## Surface energy, work function and band gap computed for a set of films with (11-20) faces

We ran r2SCAN calculations in GPAW 26.7.0 on 17 films with (11-20) faces and collected their surface energy, work function and band gap in the table below.

```
crystal,crystal structure,film,surface energy (J/m²),work function (eV),band gap (eV)
TaNbCN(11-20),P3m1,8.9 Å,2.824,4.31,0.0
CdSn2As2(11-20),R-3m,4.0 Å,0.485,4.49,0.0
Nb2C(11-20),CdI2 type,6.2 Å,3.230,3.28,0.0
PtRu(11-20),WC type,5.5 Å,2.451,4.93,0.0
GaInTe2(11-20),R-3m,8.5 Å,0.190,4.74,0.0
TaGe2(11-20),P6_222,9.1 Å,1.504,4.19,0.0
CuIr(11-20),R-3m,4.0 Å,2.455,4.41,0.0
TiNbC2(11-20),R-3m,4.6 Å,3.701,3.90,0.0
SnC(11-20),R-3m,3.5 Å,0.611,3.67,0.0
Ag2O(11-20),CdI2 type,4.6 Å,1.063,5.20,0.0
PdTeSe(11-20),P3m1,9.8 Å,0.589,4.68,0.0
MgCdSe2(11-20),R-3m,5.9 Å,0.821,4.71,0.0
HfMoN2(11-20),P-6m2,4.4 Å,2.508,3.89,0.0
NbVC(11-20),P3m1,6.0 Å,3.269,3.33,0.0
PdTe(11-20),NiAs type,10.4 Å,0.534,4.72,0.0
PdSe(11-20),NiAs type,3.8 Å,0.453,4.79,0.0
InAuSb2(11-20),P3m1,4.3 Å,0.372,4.97,0.0
```

The highest surface energy belongs to TiNbC2(11-20), with 3.701 J/m², and the lowest surface energy to GaInTe2(11-20), with 0.190 J/m². The work function and the surface energy mostly move in opposite directions here, with a few crystals out of step. For PtRu(11-20) and CdSn2As2(11-20) the rule breaks down. The work function is 4.93 eV for PtRu(11-20) and 4.49 eV for CdSn2As2(11-20), while the surface energy is 2.451 J/m² for PtRu(11-20) and 0.485 J/m² for CdSn2As2(11-20), so the surface energy of PtRu(11-20) is higher.